## Films that contain molybdenum, calculated work function and mean nearest-neighbour distance

The table lists 11 films that contain molybdenum with their work function and mean nearest-neighbour distance, calculated with LDA in VASP.

```json
[
  {"crystal": "MoSiGe(110)", "crystal structure": "I4mm", "film": "11.4 Å", "work function (eV)": 4.47, "mean nearest-neighbour distance (Å)": 2.5544},
  {"crystal": "Li3AlMo2O6(100)", "crystal structure": "C2/m", "film": "4.5 Å", "work function (eV)": 4.23, "mean nearest-neighbour distance (Å)": 1.8799},
  {"crystal": "Ti3MoN2(100)", "crystal structure": "Imm2", "film": "8.2 Å", "work function (eV)": 3.86, "mean nearest-neighbour distance (Å)": 1.9976},
  {"crystal": "WMoSi4(100)", "crystal structure": "C2/m", "film": "11.7 Å", "work function (eV)": 4.62, "mean nearest-neighbour distance (Å)": 2.5368},
  {"crystal": "TiMoSi2(010)", "crystal structure": "P2_1/m", "film": "4.0 Å", "work function (eV)": 4.54, "mean nearest-neighbour distance (Å)": 2.5029},
  {"crystal": "PtIrMo2(001)", "crystal structure": "–", "film": "10 Å, Ir at the surface", "work function (eV)": 5.39, "mean nearest-neighbour distance (Å)": 2.6514},
  {"crystal": "WMo(010)", "crystal structure": "Cmmm", "film": "9.0 Å", "work function (eV)": 5.02, "mean nearest-neighbour distance (Å)": 2.6433},
  {"crystal": "ZrMo2N3(10-10)", "crystal structure": "P6_322", "film": "13.0 Å", "work function (eV)": 3.51, "mean nearest-neighbour distance (Å)": 2.1252},
  {"crystal": "Ru3Mo(10-10)", "crystal structure": "–", "film": "9 Å, Mo at the surface", "work function (eV)": 4.52, "mean nearest-neighbour distance (Å)": 2.6055},
  {"crystal": "W2MoSi6(001)", "crystal structure": "C222", "film": "6.6 Å", "work function (eV)": 4.56, "mean nearest-neighbour distance (Å)": 2.5123},
  {"crystal": "W2Mo(10-10)", "crystal structure": "P-3m1", "film": "11.5 Å", "work function (eV)": 4.58, "mean nearest-neighbour distance (Å)": 2.6111}
]
```

A tendency is seen for the mean nearest-neighbour distance to be larger in crystals whose work function is larger. Li3AlMo2O6(100) and ZrMo2N3(10-10) run against this. Li3AlMo2O6(100) has the larger work function (4.23 eV against 3.51 eV), but its mean nearest-neighbour distance, 1.8799 Å, is smaller than the 2.1252 Å of ZrMo2N3(10-10). A further exception is found for WMoSi4(100) and Ru3Mo(10-10): WMoSi4(100) has the larger work function (4.62 eV against 4.52 eV), yet its mean nearest-neighbour distance is smaller than that of Ru3Mo(10-10) (2.5368 Å against 2.6055 Å). The work function of PtIrMo2(001), 5.39 eV, is the largest work function in the table. At the other end stands ZrMo2N3(10-10) with 3.51 eV.